For 15 crystals of space group I4/mmm, density of states near the Fermi level and maximum atomic spin moment were calculated with r2SCAN, using VASP. The results are tabulated below. Structures were relaxed beforehand with PBEsol.

```json
[
  {"crystal": "GdRu2Ge2", "DOS within 0.2 eV of the Fermi level (states/eV per atom)": 0.51, "max. spin moment of an atom (μB)": 6.8},
  {"crystal": "EuAl4", "DOS within 0.2 eV of the Fermi level (states/eV per atom)": 0.32, "max. spin moment of an atom (μB)": 6.5},
  {"crystal": "Mn3Al", "DOS within 0.2 eV of the Fermi level (states/eV per atom)": 0.65, "max. spin moment of an atom (μB)": 3.3},
  {"crystal": "Fe2NiPt", "DOS within 0.2 eV of the Fermi level (states/eV per atom)": 0.56, "max. spin moment of an atom (μB)": 3.0},
  {"crystal": "Fe4Co4N", "DOS within 0.2 eV of the Fermi level (states/eV per atom)": 0.48, "max. spin moment of an atom (μB)": 2.8},
  {"crystal": "Fe2CoNi", "DOS within 0.2 eV of the Fermi level (states/eV per atom)": 0.92, "max. spin moment of an atom (μB)": 2.8},
  {"crystal": "ZrFe2Sn2", "DOS within 0.2 eV of the Fermi level (states/eV per atom)": 0.43, "max. spin moment of an atom (μB)": 2.8},
  {"crystal": "ZrGa2Fe2", "DOS within 0.2 eV of the Fermi level (states/eV per atom)": 0.61, "max. spin moment of an atom (μB)": 2.6},
  {"crystal": "CsMn2P2", "DOS within 0.2 eV of the Fermi level (states/eV per atom)": 0.50, "max. spin moment of an atom (μB)": 2.2},
  {"crystal": "Zr2VN3", "DOS within 0.2 eV of the Fermi level (states/eV per atom)": 0.37, "max. spin moment of an atom (μB)": 2.0},
  {"crystal": "Co8Pt", "DOS within 0.2 eV of the Fermi level (states/eV per atom)": 0.78, "max. spin moment of an atom (μB)": 1.9},
  {"crystal": "Ce2CuS4", "DOS within 0.2 eV of the Fermi level (states/eV per atom)": 0.98, "max. spin moment of an atom (μB)": 0.8},
  {"crystal": "CaCo2P2", "DOS within 0.2 eV of the Fermi level (states/eV per atom)": 0.45, "max. spin moment of an atom (μB)": 0.7},
  {"crystal": "Ni3Cu4", "DOS within 0.2 eV of the Fermi level (states/eV per atom)": 0.74, "max. spin moment of an atom (μB)": 0.6},
  {"crystal": "LiReBiSb", "DOS within 0.2 eV of the Fermi level (states/eV per atom)": 0.48, "max. spin moment of an atom (μB)": 0.5}
]
```

Density of states near the Fermi level ranges from 0.32 states/eV per atom for EuAl4 to 0.98 states/eV per atom for Ce2CuS4. Within these crystals, maximum atomic spin moment says little about density of states near the Fermi level. Mean density of states near the Fermi level: 0.74 states/eV per atom for the 3 crystals that contain nickel, 0.55 states/eV per atom for the rest.